Results for films that contain sulfur: ionisation energy, electron affinity and band gap

The ionisation energy, electron affinity and band gap of 15 films that contain sulfur were computed in VASP 6.6.1 at the PW91 level and are listed here. The geometries used here were relaxed with PBEsol in an earlier step.

| crystal | crystal structure | film | ionisation energy (eV) | electron affinity (eV) | band gap (eV) |
|---|---|---|---|---|---|
| NaS(10-10) | P-62m | 17.6 Å | 3.72 | 3.396 | 0.325 |
| Cu2GeS3(010) | Cc | 16.7 Å | 5.11 | 4.659 | 0.447 |
| MgS(110) | rock salt | 5.5 Å | 4.73 | 3.927 | 0.799 |
| SnPbTeS(11-20) | R3m | 8.6 Å | 4.53 | 3.678 | 0.847 |
| Pb3TeSeS(11-20) | P3m1 | 8.7 Å | 4.76 | 3.669 | 1.088 |
| CdPb2SeS2(10-10) | P-3m1 | 7.1 Å | 5.07 | 3.951 | 1.115 |
| Al2CS(11-20) | R3m | 6.9 Å | 4.88 | 3.756 | 1.129 |
| Sn2TeS(11-20) | R-3m | 4.3 Å | 4.80 | 3.658 | 1.138 |
| LiGaS2(10-10) | P-3m1 | 15.3 Å | 6.32 | 4.928 | 1.389 |
| MgHg2SeS2(100) | I-4m2 | 4.2 Å | 5.60 | 4.109 | 1.495 |
| ZnCdSeS(11-20) | R3m | 8.1 Å | 5.90 | 4.065 | 1.834 |
| CdHgS2(11-20) | P3m1 | 4.2 Å | 5.89 | 4.000 | 1.893 |
| CdHgTeS(11-20) | P3m1 | 4.4 Å | 5.55 | 3.578 | 1.972 |
| ZnHgSeS(11-20) | P3m1 | 4.0 Å | 5.95 | 3.823 | 2.122 |
| Al2S3(10-10) | R-3c | 7.0 Å | 6.28 | 4.057 | 2.226 |

In most pairs, the crystal with the larger electron affinity also has the higher ionisation energy. The tendency fails for MgS(110) and CdHgTeS(11-20). Although MgS(110) has the larger electron affinity, 3.927 eV against 3.578 eV, its ionisation energy of 4.73 eV is lower than the 5.55 eV of CdHgTeS(11-20). Likewise, the electron affinity of Cu2GeS3(010) is larger than that of ZnHgSeS(11-20), 4.659 eV against 3.823 eV, yet the ionisation energy of Cu2GeS3(010) is lower, 5.11 eV against 5.95 eV. Of the crystals listed, 4 contain tellurium. Their mean electron affinity is 3.646 eV, while that of the others is 4.061 eV. The electron affinity ranges from 3.396 eV for NaS(10-10) to 4.928 eV for LiGaS2(10-10).